Values of volume per atom, basal-plane Drude plasma energy and basal-plane product of resistivity and mean free path are given for 20 crystals of two elements. They were obtained from PBEsol calculations run in VASP. Mean atomic mass: computed from the formula, independent of the calculations.

| crystal | structure | volume per atom (Å³) | mean atomic mass (u) | basal-plane Drude plasma energy (eV) | basal-plane product of resistivity and mean free path (×10⁻¹⁶ Ω m²) |
|---|---|---|---|---|---|
| LiAg | I4_1/amd | 15.51 | 57 | 6.3 | 12.0 |
| Sc2Co | I4/mcm | 17.86 | 50 | 3.3 | 11.5 |
| VFe | CsCl type | 11.45 | 53 | 5.6 | 5.3 |
| MgZr3 | I4/mmm | 21.65 | 74 | 2.6 | 26.1 |
| Sn5C | P3m1 | 28.15 | 101 | 2.9 | 33.3 |
| LuAu2 | I4/mmm | 19.29 | 190 | 5.2 | 15.9 |
| MgAg | R-3m | 18.09 | 66 | 8.0 | 9.1 |
| NbRh | P4/mmm | 15.31 | 98 | 7.7 | 5.7 |
| ReP2 | P6_3/mmc | 15.40 | 83 | 5.4 | 12.5 |
| NbIr | P4/mmm | 15.55 | 143 | 8.0 | 5.6 |
| In2Cu | I4/mcm | 19.17 | 98 | 8.9 | 8.4 |
| Cu3Ag | I4/mmm | 12.73 | 75 | 8.7 | 7.4 |
| AlAu2 | I4/mmm | 16.12 | 140 | 7.9 | 9.9 |
| TiAl | P-6m2 | 16.34 | 37 | 4.7 | 8.8 |
| CuRu3 | P4/mmm | 12.97 | 92 | 7.8 | 4.2 |
| MgSb2 | I4/mcm | 24.67 | 89 | 5.2 | 16.5 |
| Au2Sn | I4/mcm | 20.83 | 171 | 5.5 | 15.1 |
| SrAl4 | I4/mmm | 21.80 | 39 | 5.0 | 16.2 |
| Ti3C2 | P-3m1 | 11.77 | 34 | 3.4 | 13.0 |
| Zr2Ir | I4/mcm | 19.69 | 125 | 3.5 | 11.8 |

Crystals with a larger basal-plane product of resistivity and mean free path tend to have a lower basal-plane Drude plasma energy. Counter to this, LuAu2 combines a larger basal-plane product of resistivity and mean free path than Sc2Co (15.9 ×10⁻¹⁶ Ω m² against 11.5 ×10⁻¹⁶ Ω m²) with a higher basal-plane Drude plasma energy (5.2 eV against 3.3 eV). Although LiAg and Zr2Ir nearly agree in basal-plane product of resistivity and mean free path, at 12.0 ×10⁻¹⁶ Ω m² and 11.8 ×10⁻¹⁶ Ω m², their values of basal-plane Drude plasma energy are distinct: 6.3 eV and 3.5 eV.